Calculations with PBEsol in VASP 6.6.1 gave the formation energy, Grüneisen parameter, entropy at 298 K and linear thermal expansion coefficient at 300 K of 6 crystals of space group I4/mmm, which are collected in the table.

| crystal | formation energy (eV/atom) | Grüneisen parameter at 300 K | entropy at 298 K (J/(K·mol of atoms)) | linear thermal expansion at 300 K (×10⁻⁶/K) |
|---|---|---|---|---|
| KCu2Se2 | -0.534 | 1.423 | 41 | 24.62 |
| SrPd2As2 | -0.793 | 2.312 | 42 | 17.46 |
| ScAg2 | -0.333 | 1.888 | 38 | 13.48 |
| LaC2 | -0.143 | 1.439 | 24 | 9.73 |
| YNi2Si2 | -0.927 | 1.680 | 27 | 9.73 |
| Zr3TiH8 | -0.638 | 1.221 | 11 | 5.59 |

The values of the formation energy and of the entropy at 298 K appear unrelated in this table. The highest formation energy in the table is that of LaC2, at -0.143 eV/atom, and the lowest is that of YNi2Si2, at -0.927 eV/atom.